All values in this table were calculated with PBEsol, using the unnamed code. It covers the elastic constant C33, maximum zone-centre phonon frequency without LO shift, density and elastic constant C11 of 14 crystals of space group P3m1.

\begin{tabular}{lrrrr}
\hline
crystal & C33 (GPa) & max. phonon at Γ, no LO shift (cm⁻¹) & density (g/cm³) & C11 (GPa) \\
\hline
GaBP2 & 308 & 727.00 & 3.799 & 199 \\
Hg6SeS5 & 91 & 279.41 & 7.698 & 80 \\
WMoB & 529 & 698.75 & 12.683 & 503 \\
Si2Ge3Sn & 145 & 388.83 & 4.615 & 127 \\
TiWSiC3 & 401 & 782.33 & 6.853 & 342 \\
TaMoCS & 517 & 585.70 & 10.595 & 431 \\
Mg2AsI & 26 & 342.39 & 3.328 & 55 \\
Ga2BSbAs2 & 175 & 602.95 & 5.550 & 154 \\
TiTaMoP3 & 393 & 412.19 & 7.813 & 268 \\
Hf2NbC2N & 494 & 633.04 & 11.641 & 522 \\
TaWGe & 280 & 251.12 & 14.290 & 252 \\
HfTiPC & 244 & 555.13 & 8.211 & 308 \\
V3WSi2C2 & 347 & 671.92 & 7.546 & 339 \\
MgGeN2 & 276 & 818.88 & 4.330 & 251 \\
\hline
\end{tabular}

A higher elastic constant C33 mostly went together with a higher elastic constant C11. GaBP2 and HfTiPC went against this trend. GaBP2 had the higher elastic constant C33 of the two (308 GPa against 244 GPa), yet its elastic constant C11 was lower: 199 GPa against 308 GPa. The upper end of the elastic constant C11 range was 522 GPa, for Hf2NbC2N. The lower end was 55 GPa, for Mg2AsI. A mean elastic constant C11 of 388 GPa was found for the 5 crystals that contain carbon, compared with 210 GPa for the remainder.

Whether each of these crystals could be synthesised was outside what the calculations showed. Some had been proposed only on paper.